The values of degree of spin polarisation near the Fermi level and formation energy in this table are calculated, not measured. They come from PBEsol runs in VASP 6.6.1 for 10 crystals that contain thulium.

| crystal | structure | degree of spin polarisation (%) | formation energy (eV/atom) |
|---|---|---|---|
| TmNiP | half-Heusler | 91.69 | −0.7927 |
| TmNiAs | half-Heusler | 90.90 | −0.7766 |
| TmNiSb | half-Heusler | 89.02 | −0.7595 |
| TmNiBi | half-Heusler | 88.19 | −0.5609 |
| TmInAu2 | Heusler | 82.37 | −0.6615 |
| TmInAg2 | Heusler | 82.23 | −0.3383 |
| TmInCu2 | Heusler | 81.12 | −0.2478 |
| TmInFe2 | Heusler | 74.71 | 0.1358 |
| TmMg3 | Cu3Au type | 74.04 | −0.0239 |
| TmCo3Ag2 | P6/mmm | 24.45 | 0.1968 |

Sorting by degree of spin polarisation near the Fermi level roughly sorts by formation energy in the opposite direction. The match is not exact. Compare TmNiBi with TmInAu2. The degree of spin polarisation near the Fermi level of TmNiBi is higher, at 88.19 % versus 82.37 %. Its formation energy, at −0.5609 eV/atom versus −0.6615 eV/atom, is higher all the same. The mean degree of spin polarisation near the Fermi level is 89.95 % for the 4 crystals that contain nickel. It is 69.82 % for the remaining ones.